# Debye temperature, elastic constant C12 and volume per atom of elemental crystals

Here we compare 14 elemental crystals by their Debye temperature, elastic constant C12 and volume per atom. Every value comes from a SevenNet-l3i5 calculation in SevenNet 0.13.0.

```
crystal  structure  elastic Debye temperature (K)  C12 (GPa)  volume per atom (Å³)
Sn         diamond                         106.88         23                36.825
Te           Pm-3m                         110.75         33                32.672
Th             fcc                         138.04         45                32.116
As           Pm-3m                         324.09         12                20.275
Au             fcc                          95.60        131                18.130
Al             hcp                         333.43         74                16.484
Al             fcc                         336.01         62                16.469
Re             fcc                         295.77        325                15.120
Tc             hcp                         304.26        266                14.597
Cu             fcc                         313.19        142                11.791
Cr             bcc                         507.35        213                11.610
Ni             fcc                         465.87        183                10.832
Be             hcp                         955.08        125                 7.944
C          diamond                        1911.90        271                 5.693
```

Between Au, at 95.60 K, and C, at 1911.90 K, lie the Debye temperatures of all the other crystals. Where the volume per atom is larger, the Debye temperature tends to be lower. Compare As with Re. The volume per atom is larger for As, 20.275 Å³ against 15.120 Å³, and still the Debye temperature of As is higher: 324.09 K against 295.77 K.